Computed elastic constant C12 and elastic constant C11 across crystals of space group P3m1 that contain selenium

So far, 7 crystals of space group P3m1 that contain selenium have been calculated with Stillinger-Weber in LAMMPS, and their elastic constant C12 and elastic constant C11 are listed in the table. The mean atomic mass is not a calculated result but follows from the formula.

```
crystal,mean atomic mass (u),C12 (GPa),C11 (GPa)
Zn3HgTe2SeS,95.37,64,121
Zn5HgTe3Se3,95.60,56,111
Zn2CdHgSe2S2,83.23,47,114
Zn2Hg2Te2SeS,112.27,44,86
Cd3HgSeS3,89.12,39,109
ZnCd3Te2Se2,101.97,34,84
Cd2Hg2Te3Se,135.97,34,70
```

Averaged over the 4 crystals that contain cadmium, the elastic constant C12 is 38 GPa, compared with 55 GPa for all others. In general, the elastic constant C12 is higher where the elastic constant C11 is higher, with some exceptions. Against this trend, Zn2CdHgSe2S2 has a higher elastic constant C11 than Zn5HgTe3Se3 (114 GPa and 111 GPa), but its elastic constant C12 of 47 GPa is lower than the 56 GPa of Zn5HgTe3Se3.